In the following table, 11 films that contain phosphorus are compared by their minimum direct gap and electron affinity. These values come from calculations with HSE06@PBE in GPAW 26.7.0. For the relaxation of the crystal structures, PBEsol was used, a different method from the one behind these values.

| crystal | crystal structure | film | minimum direct gap (eV) | electron affinity (eV) |
|---|---|---|---|---|
| AlInP2(11-20) | R3m | 6.0 Å | 1.25 | 4.7 |
| AlGa2AsP2(100) | I-4m2 | 5.9 Å | 1.38 | 4.8 |
| GaP(110) | zinc blende | 5.8 Å | 1.54 | 4.8 |
| AlGaSbP(11-20) | R3m | 8.2 Å | 1.74 | 3.9 |
| Ga2AsP(100) | P-4m2 | 13.7 Å | 1.86 | 4.0 |
| GaBP2(11-20) | P3m1 | 3.5 Å | 2.02 | 4.1 |
| Al2AsP(11-20) | R3m | 15.8 Å | 2.22 | 4.2 |
| AlInAsP(11-20) | P3m1 | 8.1 Å | 2.31 | 3.6 |
| Ga3As2P(100) | Imm2 | 4.0 Å | 2.47 | 3.4 |
| BP(10-10) | wurtzite | 5.5 Å | 2.51 | 4.2 |
| Al2GaAs2P(11-20) | P3m1 | 4.0 Å | 2.75 | 3.4 |

As a rough trend, the electron affinity is smaller for crystals whose minimum direct gap is larger. An exception is BP(10-10): its minimum direct gap is larger than that of AlGaSbP(11-20) (2.51 eV against 1.74 eV), yet its electron affinity is larger (4.2 eV against 3.9 eV). Of the crystals in the table, Al2GaAs2P(11-20) has the largest minimum direct gap, at 2.75 eV, and AlInP2(11-20) has the smallest minimum direct gap, at 1.25 eV.